Calculated with PBEsol in VASP 6.6.1, the density of states near the Fermi level, density, volume per atom and formation energy of 19 crystals that contain tantalum are listed here.

| crystal | structure | DOS within 0.2 eV of the Fermi level (states/eV per atom) | density (g/cm³) | volume per atom (Å³) | formation energy (eV/atom) |
|---|---|---|---|---|---|
| TaNbW2C2N2 | Pmm2 | 0.142 | 13.7 | 10.49 | -0.768 |
| TaNb3As2N2 | Pmm2 | 0.201 | 9.5 | 13.88 | -0.706 |
| Hf4TaC5 | R-3m | 0.212 | 13.3 | 11.93 | -0.982 |
| TaWSi3Ge | Amm2 | 0.245 | 10.1 | 14.25 | -0.377 |
| TaWGe4 | Cmmm | 0.280 | 11.8 | 15.38 | -0.152 |
| HfTa2NbC4 | I4/mmm | 0.287 | 12.6 | 11.24 | -0.773 |
| Ta4Si3Ge | Pmmm | 0.420 | 11.7 | 15.67 | -0.251 |
| TaVCN | R3m | 0.420 | 10.9 | 9.83 | -0.889 |
| Ta2SiGe | Pmmm | 0.426 | 12.0 | 15.94 | -0.200 |
| Ti2TaWSi4 | Pmm2 | 0.447 | 8.0 | 14.83 | -0.400 |
| HfTi2TaSi4 | Pm | 0.448 | 7.8 | 15.12 | -0.777 |
| TaCrAlC | P6_3mc | 0.547 | 9.0 | 12.56 | -0.348 |
| TaVSi | P3m1 | 0.611 | 9.3 | 15.46 | 0.036 |
| Ta2Ag | Fmmm | 0.671 | 15.1 | 17.25 | 0.118 |
| ZrTaZnIr | P4mm | 0.808 | 13.0 | 16.92 | -0.317 |
| TaNbCo6 | P-6m2 | 0.953 | 11.3 | 11.52 | -0.248 |
| HfTa2O6 | I4/mmm | 0.964 | 11.4 | 10.28 | -2.814 |
| TaCoRu2 | P4/mmm | 1.091 | 13.6 | 13.45 | -0.199 |
| TiTa | Pmm2 | 1.281 | 11.1 | 17.15 | 0.109 |

Where the formation energy is higher, the volume per atom is mostly larger too. The tendency fails for TaNbCo6 and HfTi2TaSi4: formation energy -0.248 eV/atom against -0.777 eV/atom, volume per atom 11.52 Å³ against 15.12 Å³. The crystal with the higher formation energy, TaNbCo6, has the smaller volume per atom. Split by whether they contain hafnium, the crystals give mean formation energies of -1.337 eV/atom for the 4 that do and -0.306 eV/atom for the others.